Using VASP 6.6.1 and PBE, we calculated the band gap, effective electron mass, effective hole mass and lattice parameter a for 12 crystals of space group P3m1 that contain nitrogen, and the table shows the results. As a rule, the band gaps from PBE are smaller than measured values.

| crystal | band gap (eV) | electron mass (mₑ) | hole mass (mₑ) | a (Å) |
|---|---|---|---|---|
| YAl4GaN6 | 2.4 | 0.291 | 0.9 | 3.23 |
| Al7BN8 | 3.9 | 0.356 | 0.9 | 3.07 |
| Sc3AlIn2N6 | 1.5 | 0.260 | 0.9 | 3.49 |
| ScAlB2N4 | 1.9 | 1.167 | 0.8 | 2.95 |
| Al5InN6 | 1.4 | 0.354 | 0.8 | 3.19 |
| Al4GaInN6 | 1.3 | 0.273 | 0.8 | 3.21 |
| Al5In2BN8 | 0.9 | 0.286 | 0.7 | 3.18 |
| ScAl2Ga3N6 | 2.4 | 0.231 | 0.7 | 3.23 |
| YAl2Ga3N6 | 2.0 | 0.209 | 0.7 | 3.27 |
| YAl2InN4 | 1.4 | 0.213 | 0.7 | 3.40 |
| ScAl3In2N6 | 0.8 | 0.241 | 0.5 | 3.34 |
| Al3In5N8 | 0.3 | 0.080 | 0.3 | 3.40 |

- ScAlB2N4 has the largest effective electron mass in the table, at 1.167 mₑ, and Al3In5N8 the smallest, at 0.080 mₑ.
- Here lattice parameter a and effective electron mass pull in opposite directions. Where the lattice parameter a is larger, the effective electron mass is usually smaller.
- Compare Sc3AlIn2N6 with YAl2Ga3N6. Sc3AlIn2N6 has a larger lattice parameter a, 3.49 Å against 3.27 Å, and still its effective electron mass, at 0.260 mₑ, is larger than that of YAl2Ga3N6, at 0.209 mₑ.